Computed surface energy and mean nearest-neighbour distance for films with (110) faces

We calculated the surface energy and mean nearest-neighbour distance of 17 films with (110) faces with SevenNet-l3i5 in SevenNet 0.13.0. The results are collected in the table.

```
crystal       crystal structure    film  surface energy (J/m²)  mean nearest-neighbour distance (Å)
MgCdS2(110)              P4/mmm  13.3 Å                    0.3                                 2.64
PbTe(110)             rock salt  11.4 Å                    0.4                                 3.18
Ni2SiGe(110)               Pmm2   6.9 Å                    0.7                                 2.31
AlInP2(110)              Pmc2_1  10.4 Å                    0.7                                 2.40
GaP(110)            zinc blende  11.5 Å                    0.7                                 2.35
SrSe(110)             rock salt   8.8 Å                    0.7                                 3.02
LaSO(110)                  Cmce  13.4 Å                    0.8                                 2.24
AuPd(110)                P4/nmm   4.0 Å                    1.2                                 2.74
TiAl(110)                P4/mmm  12.0 Å                    1.5                                 2.82
Cr2In(110)               I4/mmm   6.4 Å                    1.6                                 2.48
CoCuPt2(110)               Pmmm   4.3 Å                    1.7                                 2.52
TiC(110)            zinc blende   5.0 Å                    1.9                                 1.99
TaNb(110)             CsCl type  13.9 Å                    1.9                                 2.80
Fe2CoPd(110)             P4/mmm   7.8 Å                    2.5                                 2.46
WMo2(110)                I4/mmm   6.7 Å                    2.6                                 2.66
IrRu(110)                P4/mmm   7.7 Å                    2.7                                 2.71
Ir(110)                     fcc   4.1 Å                    2.7                                 2.51
```

The mean nearest-neighbour distance does not follow the surface energy in any clear way here.